The table lists the calculated birefringence and band gap of 10 crystals of three elements, obtained with r2SCAN+D3(BJ)-ATM in the unnamed code.

```
crystal,"birefringence, extraordinary less ordinary index",band gap (eV)
AlAgO2 (P6_3/mmc),-0.1073,1.9
ZnBeTe2 (P-4m2),0.0164,2.0
AlAgS2 (P6_3/mmc),0.2457,2.1
Rb2PtCl6 (Fm-3m),0.0000,2.1
TiSnO4 (I4_1md),0.1493,2.2
SrTiO3 (cubic perovskite),0.0000,2.3
Zn3BeTe4 (P-43m),0.0000,2.3
BaTiO3 (R3m),-0.0986,2.8
BaZrO3 (cubic perovskite),0.0000,3.7
ScAlO3 (R-3c),-0.0919,4.5
```

The birefringence ranges from -0.1073 for AlAgO2 to 0.2457 for AlAgS2. The table shows no clear relation between band gap and birefringence.